# Computed values of defect formation energy and outward shift of the neighbours for point defects in crystals that contain sulfur

The following values of defect formation energy and outward shift of the neighbours were obtained from PET-OMat-S calculations in UPET for 10 point defects in crystals that contain sulfur.

```
crystal      crystal structure                                               defect  defect formation energy (eV)  mean outward shift of neighbours (Å)
Cd4Se3S                  P-43m                         Cd vacancy, cell of 31 atoms                          3.39                                 −0.15
PbS                  rock salt                   S-on-Pb antisite, cell of 32 atoms                          1.69                                  0.04
TaPbS2                P6_3/mmc                   Pb-on-S antisite, cell of 32 atoms                          3.51                                  0.13
ZnCu2GeS4                I-42m                          S vacancy, cell of 31 atoms                          1.85                                  0.29
Ga2S3                       Cc            S vacancy (site 2 of 3), cell of 29 atoms                          1.59                                 −0.05
MgZnCd2TeS3                 Pm  Cd vacancy (next to 3 S and 1 Te), cell of 31 atoms                          3.07                                 −0.15
Cd8TeSe3S4                  Pm    Te-on-Cd antisite (site 3 of 8), cell of 32 atoms                          2.72                                  0.12
Zn2SeS                    P3m1            S vacancy (site 3 of 3), cell of 35 atoms                          3.55                                 −0.06
ZnS                        R3m            S vacancy (site 4 of 4), cell of 31 atoms                          2.00                                 −0.20
Ga2SeS                       –            Se-on-S antisite, sheet, cell of 36 atoms                          0.07                                  0.03
```

The outward shift of the neighbours ranges from −0.20 Å for the S vacancy in ZnS to 0.29 Å for the S vacancy in ZnCu2GeS4. In this set of crystals, the outward shift of the neighbours does not follow the defect formation energy in any recognizable way. Only neutral defects are treated here, and the energies assume that atoms are exchanged with the pure elements.